Using VASP 6.6.1, the density and volume per atom of 9 crystals of space group P6/mmm were calculated with PBE. The results are set out in the table below.

```json
[
  {"crystal": "Li2TaO2", "density (g/cm³)": 7.73, "volume per atom (Å³)": 9.8},
  {"crystal": "MoC2", "density (g/cm³)": 5.79, "volume per atom (Å³)": 11.5},
  {"crystal": "Ta2GaN3", "density (g/cm³)": 10.54, "volume per atom (Å³)": 12.4},
  {"crystal": "CuRe2", "density (g/cm³)": 16.38, "volume per atom (Å³)": 14.7},
  {"crystal": "Nb3C2", "density (g/cm³)": 5.70, "volume per atom (Å³)": 17.6},
  {"crystal": "SrTi2O4", "density (g/cm³)": 3.28, "volume per atom (Å³)": 17.9},
  {"crystal": "Ga2Ge3O", "density (g/cm³)": 5.37, "volume per atom (Å³)": 19.3},
  {"crystal": "Sb2P3H", "density (g/cm³)": 4.56, "volume per atom (Å³)": 20.5},
  {"crystal": "ZrNbSe3", "density (g/cm³)": 4.39, "volume per atom (Å³)": 31.9}
]
```

Crystals with a larger volume per atom mostly have a lower density. An exception is CuRe2: its volume per atom is larger than that of Li2TaO2 (14.7 Å³ against 9.8 Å³), yet its density is higher (16.38 g/cm³ against 7.73 g/cm³).

The larger volume per atom of CuRe2 would by itself make it less dense than Li2TaO2. Its atoms, however, are heavier on average, at 145 u against 45 u, and this is what makes CuRe2 the denser crystal, because density is the mean atomic mass divided by the volume per atom. Likewise, Sb2P3H and SrTi2O4 do not follow the pattern. The volume per atom of Sb2P3H is larger than that of SrTi2O4 (20.5 Å³ and 17.9 Å³ respectively), whereas its density is higher (4.56 g/cm³ against 3.28 g/cm³). Sb2P3H outweighs SrTi2O4 in density despite having more room per atom, because its mean atomic mass of 56 u exceeds that of SrTi2O4, 35 u, and density is the ratio of mean atomic mass to volume per atom. Looking down the column for density, we find the highest value for CuRe2 (16.38 g/cm³) and the lowest for SrTi2O4 (3.28 g/cm³).